Calculations with r2SCAN, carried out in the unnamed plane-wave code, provide the maximum gap near the Fermi level and maximum shift of a host atom of the 13 gallium interstitials listed in the table below.

<table>
<tr><th>crystal</th><th>crystal structure</th><th>defect</th><th>max. gap near the Fermi level (eV)</th><th>max. shift of a host atom (Å)</th></tr>
<tr><td>Ga2SbAs</td><td>P-4m2</td><td>Ga interstitial, cell of 33 atoms</td><td>0.3</td><td>0.15</td></tr>
<tr><td>GaSb</td><td>zinc blende</td><td>Ga interstitial, cell of 33 atoms</td><td>0.5</td><td>0.10</td></tr>
<tr><td>Y3Al2GaIn2N8</td><td>Cm</td><td>Ga interstitial, cell of 33 atoms</td><td>0.8</td><td>1.44</td></tr>
<tr><td>Al3Ga2InN6</td><td>Pm</td><td>Ga interstitial, cell of 25 atoms</td><td>0.8</td><td>1.37</td></tr>
<tr><td>InGaZnO4</td><td>R3m</td><td>Ga interstitial, cell of 29 atoms</td><td>1.0</td><td>1.28</td></tr>
<tr><td>Ga3AsN2</td><td>Cmc2_1</td><td>Ga interstitial, cell of 37 atoms</td><td>1.1</td><td>0.64</td></tr>
<tr><td>GaN</td><td>wurtzite</td><td>Ga interstitial, +0.75% biaxial strain in the (0001) plane, cell of 37 atoms</td><td>1.3</td><td>0.22</td></tr>
<tr><td>Al2GaInN4</td><td>Pmm2</td><td>Ga interstitial, cell of 33 atoms</td><td>1.3</td><td>0.89</td></tr>
<tr><td>GaAl3As4</td><td>Amm2</td><td>Ga interstitial, cell of 65 atoms</td><td>1.3</td><td>0.16</td></tr>
<tr><td>Ga3InN4</td><td>P6_3mc</td><td>Ga interstitial, cell of 49 atoms</td><td>1.3</td><td>1.20</td></tr>
<tr><td>Al5Ga3AsP7</td><td>R3m</td><td>Ga interstitial, cell of 49 atoms</td><td>1.4</td><td>0.24</td></tr>
<tr><td>Sc2GaInO6</td><td>R3</td><td>Ga interstitial, cell of 41 atoms</td><td>2.3</td><td>1.59</td></tr>
<tr><td>AlGaO3</td><td>Cc</td><td>Ga interstitial, cell of 31 atoms</td><td>2.8</td><td>0.17</td></tr>
</table>

For the crystals considered here, the maximum gap near the Fermi level and the maximum shift of a host atom vary largely independently of each other.